All the values in the table below come from calculations, not measurements: PBE in Quantum ESPRESSO 7.5 was used to work out the surface energy and density of states near the Fermi level of 10 films that contain lanthanum.

| crystal | crystal structure | film | surface energy (J/m²) | DOS within 0.2 eV of the Fermi level (states/eV per atom) |
|---|---|---|---|---|
| LaSe(001) | rock salt | 9.2 Å | 0.5 | 0.5 |
| LaNiSi2(001) | Cmcm | 8.2 Å | 1.3 | 0.6 |
| LaTe(001) | rock salt | 16.2 Å | 0.4 | 0.6 |
| La2CuO4(100) | I4/mmm | 10.0 Å | 0.9 | 0.2 |
| LaMnFeGe2(100) | I-4m2 | 6.2 Å | 1.4 | 0.8 |
| LaIr2Si2(100) | I4/mmm | 8.3 Å | 1.6 | 0.4 |
| LaYSb2(11-20) | R-3m | 6.8 Å | 1.0 | 0.5 |
| LaB12(001) | Fm-3m | 7.6 Å | 3.3 | 0.4 |
| LaRhGe3(100) | I4mm | 4.5 Å | 1.0 | 0.8 |
| LaScH4(11-20) | R-3m | 7.3 Å | 0.7 | 0.3 |

There is no clear link between the surface energy and the density of states near the Fermi level among these crystals.